## Computed electron affinity, ionisation energy and band gap for films with (110) faces

The table lists the electron affinity, ionisation energy and band gap of 18 films with (110) faces, all calculated with PBE in SIESTA 5.4.2. Structures used here come from an earlier relaxation with PBEsol.

```
crystal,crystal structure,film,electron affinity (eV),ionisation energy (eV),band gap (eV)
BaTe(110),rock salt,14.7 Å,1.764,3.5,1.785
ScAl2InN4(110),Imma,10.8 Å,2.663,4.2,1.551
Sc4AlN5(110),I4/mmm,8.8 Å,2.976,3.4,0.379
LiInSn(110),half-Heusler,4.7 Å,3.121,3.5,0.381
SiGe(110),zinc blende,"7.9 Å, H-capped",3.213,4.5,1.327
AlGa2N3(110),–,"10 Å, Al at the surface",3.617,5.5,1.852
SnSe(110),rock salt,8.4 Å,3.790,4.5,0.701
InP(110),zinc blende,16.6 Å,3.841,5.0,1.199
GaN(110),zinc blende,9.5 Å,3.951,5.6,1.691
Mg2As2O7(110),C2/m,10.2 Å,4.015,7.4,3.402
CdGeAs2(110),I-42d,4.2 Å,4.198,5.2,1.013
BN(110),zinc blende,6.4 Å,4.329,6.5,2.206
WSiO4(110),I4_1md,8.7 Å,4.365,4.7,0.356
InCuSe2(110),I-42d,6.1 Å,4.456,5.2,0.724
AlP(110),–,"10 Å, P at the surface",4.606,5.6,0.955
GeO2(110),C222_1,4.4 Å,4.639,8.1,3.471
Cs2PdF6(110),Fm-3m,6.3 Å,4.687,7.0,2.341
ZrSnS4(110),–,"8 Å, S at the surface",5.088,6.0,0.892
```

The largest electron affinity in the table belongs to ZrSnS4(110) (5.088 eV), the smallest to BaTe(110) (1.764 eV). Taken over the whole table, a larger electron affinity is mostly found together with a higher ionisation energy. An exception is Mg2As2O7(110) against AlP(110): Mg2As2O7(110) has the higher ionisation energy of the two (7.4 eV against 5.6 eV), yet its electron affinity of 4.015 eV is smaller than that of AlP(110) (4.606 eV).